Results for silicon vacancies in crystals that contain nitrogen: maximum atomic spin moment, maximum shift of a host atom and outward shift of the neighbours

The table gives maximum atomic spin moment, maximum shift of a host atom and outward shift of the neighbours for 6 silicon vacancies in crystals that contain nitrogen, calculated with PBE in Quantum ESPRESSO.

```
crystal     crystal structure                                      defect  max. spin moment of an atom (μB)  max. shift of a host atom (Å)  mean outward shift of neighbours (Å)
Si4GeSnN8                  Pm  Si vacancy (site 1 of 4), cell of 27 atoms                              0.67                          0.318                                 0.018
Si5GeN8                    Pm  Si vacancy (site 3 of 5), cell of 27 atoms                              0.62                          0.185                                 0.107
Si3N4                  P6_3/m                Si vacancy, cell of 27 atoms                              0.62                          0.202                                 0.134
Si3GeSn2N8                 Pm  Si vacancy (site 2 of 3), cell of 27 atoms                              0.59                          0.284                                 0.095
Mg2SiGeN4                  Pc                Si vacancy, cell of 31 atoms                              0.53                          0.397                                 0.325
Si3Ge3N8                   R3                Si vacancy, cell of 27 atoms                              0.48                          0.302                                 0.171
```

As a rule, though with exceptions, a crystal with a larger outward shift of the neighbours here has a smaller maximum atomic spin moment. The Si vacancy in Si3N4 goes against this. Its outward shift of the neighbours is larger than that of the Si vacancy in Si3GeSn2N8 (0.134 Å against 0.095 Å), yet its maximum atomic spin moment is larger (0.62 μB against 0.59 μB). The smallest outward shift of the neighbours is that of the Si vacancy in Si4GeSnN8, 0.018 Å. The largest is that of the Si vacancy in Mg2SiGeN4, 0.325 Å.